The table below lists the Fermi velocity and mean nearest-neighbour distance of 12 crystals that contain tantalum, all calculated with optB88-vdW in CP2K.

| crystal | structure | mean Fermi velocity (×10⁵ m/s) | mean nearest-neighbour distance (Å) |
|---|---|---|---|
| TaSiC2 | R3m | 3.706 | 1.968 |
| TaGeSnC | Pmm2 | 4.555 | 2.261 |
| TiTaC2 | R-3m | 6.709 | 2.197 |
| TaSi | rock salt | 6.476 | 2.580 |
| TaGa3 | I4/mmm | 3.762 | 2.716 |
| TaSiC2 | P-4m2 | 3.948 | 1.976 |
| ZrTaC2 | R-3m | 7.273 | 2.266 |
| TaC | WC type | 3.639 | 2.272 |
| TaNbCN | Cm | 3.350 | 2.236 |
| TaN | zinc blende | 3.954 | 2.053 |
| TaAl3 | I4/mmm | 3.408 | 2.755 |
| TaIr3 | Cu3Au type | 6.084 | 2.774 |

Of the crystals in the table, ZrTaC2 has the highest Fermi velocity, 7.273 ×10⁵ m/s, and TaNbCN the lowest, 3.350 ×10⁵ m/s. Comparing the Fermi velocity and the mean nearest-neighbour distance column, we find no clear trend between them. TaSiC2 (R3m) and TaGa3 have nearly the same Fermi velocity (3.706 ×10⁵ m/s and 3.762 ×10⁵ m/s), but clearly different mean nearest-neighbour distances (1.968 Å and 2.716 Å).